# Computed net spin moment per atom and lattice parameter c in crystals of space group P4_2/mcm

For 8 crystals of space group P4_2/mcm, the net spin moment per atom and lattice parameter c were calculated with PBE+U, using VASP. The values are collected below.

| crystal | net moment per atom (μB) | c (Å) |
|---|---|---|
| YMnF6 | 0.500 | 7.96 |
| CsVF6 | 0.000 | 10.60 |
| LuNiF6 | 0.375 | 8.26 |
| RbVF6 | 0.000 | 10.23 |
| YCoF6 | 0.500 | 8.23 |
| NbCoF6 | 0.250 | 8.54 |
| VHgF6 | 0.125 | 8.81 |
| YNiF6 | 0.375 | 8.45 |

Split by whether they contain vanadium, the crystals give mean net spin moments per atom of 0.042 μB (the 3 that do) and 0.400 μB (the rest). On the whole, the net spin moment per atom falls as the lattice parameter c rises: where the lattice parameter c is larger, the net spin moment per atom tends to be smaller.